Crystals of space group Cm that contain phosphorus: calculated band gap, effective electron mass and density

This table gives the band gap, effective electron mass and density for 20 crystals of space group Cm that contain phosphorus. The values come from calculations with PBE, done in VASP.

| crystal | band gap (eV) | electron mass (mₑ) | density (g/cm³) |
|---|---|---|---|
| YAl3P4 | 1.584 | 0.60 | 2.6 |
| Al2B4P5N | 0.952 | 0.39 | 2.8 |
| Al6PN5 | 0.604 | 0.27 | 3.0 |
| Al2B2PN3 | 1.676 | 0.48 | 3.1 |
| Li2P2Te3S3 | 1.153 | 0.73 | 3.1 |
| YAl3PN3 | 1.208 | 0.34 | 3.5 |
| Al2In2BP5 | 0.762 | 0.47 | 3.6 |
| Al2Ga5InP8 | 1.171 | 0.15 | 3.7 |
| Al2Ga2InAsP4 | 1.475 | 0.11 | 3.8 |
| Al2In3BP6 | 0.563 | 0.43 | 3.8 |
| Al3InSb2P2 | 0.821 | 0.26 | 3.9 |
| AlGa3In2P6 | 1.028 | 0.10 | 4.0 |
| Al2Ga2As3P | 0.874 | 0.08 | 4.1 |
| GaInBP3 | 0.309 | 0.37 | 4.2 |
| Ag2P2Te3S3 | 0.650 | 1.18 | 4.4 |
| Al2In4As3P3 | 0.403 | 0.05 | 4.4 |
| Al2GaIn2As4P | 0.518 | 0.05 | 4.5 |
| HfGeSn2P4 | 0.453 | 0.53 | 4.7 |
| AlGa7As7P | 0.439 | 0.04 | 4.8 |
| Tl6SbPO6 | 0.457 | 1.03 | 7.0 |

No clear link between the density and the effective electron mass can be seen here. At the top of the range in effective electron mass stands Ag2P2Te3S3, with 1.18 mₑ. At the bottom stands AlGa7As7P, with 0.04 mₑ.